In a series of VASP calculations with RPBE, the density of states near the Fermi level and work function were determined for 11 films with (111) faces, and the table summarizes the outcome. All calculations start from crystal structures that had been relaxed beforehand with PBEsol.

| crystal | crystal structure | film | DOS within 0.2 eV of the Fermi level (states/eV per atom) | work function (eV) |
|---|---|---|---|---|
| Pd(111) | fcc | 13.4 Å | 2.21 | 5.1 |
| FeCo(111) | – | 8 Å, Fe at the surface | 1.24 | 4.9 |
| AgPt3(111) | Cu3Au type | 6.8 Å | 1.12 | 5.2 |
| Ir(111) | fcc | 13.3 Å | 1.11 | 5.3 |
| NbCd3(111) | Cu3Au type | 12.2 Å | 1.06 | 3.9 |
| AlPt3(111) | Cu3Au type | 8.9 Å | 0.88 | 5.0 |
| CoPd(111) | – | 8 Å, Pd at the surface | 0.85 | 4.8 |
| Co(111) | – | 8 Å, Co at the surface | 0.75 | 4.8 |
| CoAu(111) | – | 8 Å, Au at the surface | 0.41 | 4.7 |
| Li3As(111) | Cu3Au type | 6.8 Å | 0.39 | 3.7 |
| CuAu3(111) | Cu3Au type | 9.2 Å | 0.24 | 4.8 |

As a rule, though not without exceptions, the crystals with a higher density of states near the Fermi level are also those with a larger work function. One pair that departs from this trend is NbCd3(111) and Co(111). Although the density of states near the Fermi level of NbCd3(111) is higher (1.06 states/eV per atom compared with 0.75 states/eV per atom), its work function of 3.9 eV is smaller than the 4.8 eV found for Co(111).